Minimum direct gaps, crystals of space group F-43m

For 6 crystals of space group F-43m, minimum direct gaps as calculated with PW91 using ABINIT 10.8.3. Structures were relaxed beforehand with PBEsol. Mean atomic mass follows from the formula, not from the calculations.

| crystal | mean atomic mass (u) | minimum direct gap (eV) |
|---|---|---|
| ZnIn4CdO8 | 54.65 | 1.2 |
| ZnGa4CdO8 | 41.76 | 2.1 |
| SnSiO4 | 35.13 | 2.9 |
| SiGeO4 | 27.45 | 4.3 |
| TiSiO4 | 23.32 | 4.4 |
| SiCO4 | 17.35 | 5.9 |

Of all entries, SiCO4 has the largest minimum direct gap and ZnIn4CdO8 the smallest minimum direct gap, with 5.9 eV and 1.2 eV. Without exception, the order by mean atomic mass runs opposite to the order by minimum direct gap.